### Sheets that contain sulfur compared by effective hole mass and ionisation energy

The table below lists 13 sheets that contain sulfur with their effective hole mass and ionisation energy, all of them calculated with r2SCAN+rVV10 in VASP. The crystal structures were relaxed beforehand with r2SCAN+D3(BJ), and these calculations start from those structures.

```
crystal              form  hole mass (mₑ)  ionisation energy (eV)
InS              2 layers            4.59                     6.4
Ga2SeS           2 layers            3.79                     5.9
WMoS4            2 layers            0.99                     5.6
Mo2SeS3          2 layers            0.95                     5.2
WS2              3 layers            0.74                     5.4
PtSn2S6          2 layers            0.50                     6.6
WSeS         single layer            0.41                     5.6
W2SeS3       single layer            0.41                     5.7
SnSeS        single layer            0.40                     6.5
Hf2Sn2Se5S3  single layer            0.34                     6.4
HfSeS        single layer            0.22                     6.2
Hf2Se3S      single layer            0.21                     6.0
LuBiS2O          2 layers            0.09                     4.9
```

If you run down the column, PtSn2S6 has the highest ionisation energy at 6.6 eV, and LuBiS2O has the lowest at 4.9 eV. If you try to line up the ionisation energies against the effective hole masses, no clear pattern comes out for these crystals.